For each of 9 crystals of space group P-3m1, the table gives lattice parameter a and density. Values are results of HISS calculations carried out with the unnamed code.

| crystal | a (Å) | density (g/cm³) |
|---|---|---|
| Y3Sb2S | 4.22 | 5.6 |
| Ti3NO2 | 2.91 | 5.6 |
| La3Sb2S | 4.48 | 6.1 |
| Lu3Sb2S | 4.15 | 8.8 |
| Ti3PO2 | 3.16 | 5.1 |
| Ti3SbO2 | 3.05 | 6.6 |
| Sc3Sb2S | 3.97 | 5.1 |
| Gd2O3 | 3.72 | 8.5 |
| Ti3AsO2 | 3.18 | 6.0 |

The lattice parameter a ranges from 2.91 Å for Ti3NO2 to 4.48 Å for La3Sb2S. No clear relation between the lattice parameter a and the density is apparent in this table. For the 4 crystals in the table that contain titanium, the lattice parameter a averages 3.08 Å. The remaining crystals average 4.11 Å. Along the series Ti3NO2 2.91 Å, Ti3PO2 3.16 Å, Ti3AsO2 3.18 Å, Ti3SbO2 3.05 Å, the lattice parameter a rises at some steps and falls at others.